## Computed longitudinal speed of sound and density of crystals that contain magnesium

For 10 crystals that contain magnesium, longitudinal speed of sound and density were calculated with SevenNet-l3i5+D3(BJ) in SevenNet and are given in the table. The mean atomic mass needed no calculation beyond the formula.

| crystal | structure | longitudinal speed of sound (km/s) | density (g/cm³) | mean atomic mass (u) |
|---|---|---|---|---|
| CaMg2N2 | P-3m1 | 8.474 | 2.99 | 23 |
| Mg2SiCO6 | R32 | 6.690 | 3.05 | 18 |
| Mg5Zn3TeSeS6 | Cm | 5.000 | 3.27 | 45 |
| MgTiO3 | cubic perovskite | 9.194 | 3.58 | 24 |
| Mg3CdO4 | P-43m | 6.329 | 3.97 | 31 |
| CaMg2Sb2 | P-3m1 | 4.202 | 4.01 | 66 |
| SrMgO2 | P4/mmm | 6.810 | 4.31 | 36 |
| Mg2AlGa3O8 | R-3m | 7.617 | 4.74 | 29 |
| LaMg2TaO6 | C2/m | 5.572 | 5.75 | 46 |
| Mg4HgO5 | Immm | 6.464 | 5.90 | 38 |

The longitudinal speed of sound ranged from 4.202 km/s for CaMg2Sb2 to 9.194 km/s for MgTiO3. A tendency showed between mean atomic mass and longitudinal speed of sound: as one rose, the other mostly fell. The comparison of MgTiO3 with Mg2SiCO6 ran the other way. With 24 u against 18 u, MgTiO3 had the higher mean atomic mass, yet its longitudinal speed of sound of 9.194 km/s was higher than the 6.690 km/s of Mg2SiCO6.